**Films with (110) faces: density of states near the Fermi level and work function**

Calculated density of states near the Fermi level and work function of 11 films with (110) faces (PBE, Quantum ESPRESSO). The structures used here were relaxed with PBEsol in advance.

```
crystal             crystal structure                     film  DOS within 0.2 eV of the Fermi level (states/eV per atom)  work function (eV)
AlIr(110)                   CsCl type                    4.2 Å                                                       0.73               4.974
NiS(110)                    rock salt                   13.2 Å                                                       0.80               4.932
Co5Pd2(110)                         –   9 Å, Pd at the surface                                                       1.08               4.666
Rh(110)                             –  13 Å, Rh at the surface                                                       1.49               4.662
BeGaFe2Ni2Si2(110)                  –   8 Å, Ga at the surface                                                       0.52               4.632
TiAlCo2(110)                   P4/mmm                    8.3 Å                                                       0.45               4.499
TiAlCoCu(110)                    P4mm                    4.0 Å                                                       0.85               4.270
TiSi2(110)                       Fddd                    8.2 Å                                                       0.56               4.021
PbBi(110)                      P4/mmm                    7.3 Å                                                       0.57               3.904
ScAg(110)                           –   7 Å, Sc at the surface                                                       1.21               3.536
HfTiN(110)                     Pmn2_1                    8.0 Å                                                       1.04               3.105
```

Work function and density of states near the Fermi level show no clear relation in this table. With work function values of 4.666 eV and 4.632 eV, Co5Pd2(110) and BeGaFe2Ni2Si2(110) are close, yet their density of states near the Fermi level differs clearly: 1.08 states/eV per atom against 0.52 states/eV per atom.